**Results for crystals of space group P-6m2 that contain carbon: bulk modulus, shear modulus, volume per atom and density**

For 14 crystals of space group P-6m2 that contain carbon, bulk modulus, shear modulus, volume per atom and density were calculated with PET-MAD-S 1.6 in UPET 0.3.1 and are given in the table.

| crystal | bulk modulus (GPa) | shear modulus (GPa) | volume per atom (Å³) | density (g/cm³) |
|---|---|---|---|---|
| TaNbRuC | 242.14 | 79.4 | 13.825 | 11.62 |
| Cr2CO | 289.22 | 173.2 | 8.363 | 6.55 |
| TaNbCN | 256.20 | 136.8 | 11.229 | 11.09 |
| NbVPC | 222.21 | 142.8 | 12.398 | 6.26 |
| KIn2TlC2 | 48.83 | 26.4 | 21.815 | 6.31 |
| Zr4CdGeC2 | 117.98 | 60.4 | 17.463 | 6.82 |
| TiW2CN2 | 273.73 | 196.5 | 10.110 | 12.47 |
| Na2AlBC2 | 99.37 | 37.8 | 12.352 | 2.42 |
| Ba2Na2CS | 34.44 | 13.8 | 25.181 | 4.01 |
| LiIn2TlC2 | 33.28 | 15.6 | 18.430 | 6.98 |
| TaW2Mo2C5 | 292.08 | 199.6 | 10.689 | 12.44 |
| Ti4InSnC2 | 122.00 | 89.5 | 14.986 | 6.22 |
| NaIn2TlC2 | 46.13 | 22.1 | 20.298 | 6.56 |
| Ba2Ag2CS | 35.99 | 12.3 | 24.144 | 6.13 |

On the whole, a larger volume per atom went with a lower shear modulus in this table. Against this tendency, Ti4InSnC2 had a larger volume per atom than Na2AlBC2 (14.986 Å³ and 12.352 Å³) but a higher shear modulus (89.5 GPa and 37.8 GPa). With a volume per atom of 12.398 Å³, NbVPC was close to Na2AlBC2 at 12.352 Å³. In shear modulus, however, the two stood apart, at 142.8 GPa and 37.8 GPa. Down the group (LiIn2TlC2 18.430 Å³, NaIn2TlC2 20.298 Å³, KIn2TlC2 21.815 Å³), the volume per atom went up step by step. The volume per atom ranged from 8.363 Å³ for Cr2CO to 25.181 Å³ for Ba2Na2CS.